### Table of electron affinity, ionisation energy and band gap for films that contain zinc

Here we look at 8 films that contain zinc. Their electron affinity, ionisation energy and band gap were calculated in GPAW with HSE06@PBE, and the table below shows the results. The structures entering these calculations come from an earlier relaxation with PBEsol.

| crystal | crystal structure | film | electron affinity (eV) | ionisation energy (eV) | band gap (eV) |
|---|---|---|---|---|---|
| ZnO(110) | zinc blende | 8.1 Å | 4.60 | 7.481 | 2.883 |
| LiZnPS4(100) | I-4 | 14.3 Å | 3.29 | 7.016 | 3.731 |
| ZnCd2SeS2(010) | Imm2 | 12.1 Å | 3.98 | 6.380 | 2.404 |
| ZnCdTe2(110) | I-42d | 4.5 Å | 2.94 | 5.841 | 2.900 |
| Zn6Te5Se(100) | C2 | 19.1 Å | 3.36 | 5.679 | 2.317 |
| ZnSnP2(110) | I-42d | 8.0 Å | 4.28 | 5.595 | 1.317 |
| Mg3ZnSn2O6(100) | – | 13 Å, Sn at the surface | 3.16 | 5.547 | 2.391 |
| LiZnN(110) | half-Heusler | 8.6 Å | 3.09 | 4.746 | 1.653 |

As for the band gap, the two ends of the range are marked by LiZnPS4(100) with 3.731 eV and by ZnSnP2(110) with 1.317 eV. As a rule, though not without exceptions, the crystals whose ionisation energy is higher are also those whose band gap is larger. Not every pair follows the trend. Compare ZnO(110) and LiZnPS4(100): the ionisation energy is 7.481 eV for ZnO(110) and 7.016 eV for LiZnPS4(100), while the band gap is 2.883 eV and 3.731 eV, so here the band gap is smaller for the crystal whose ionisation energy is higher.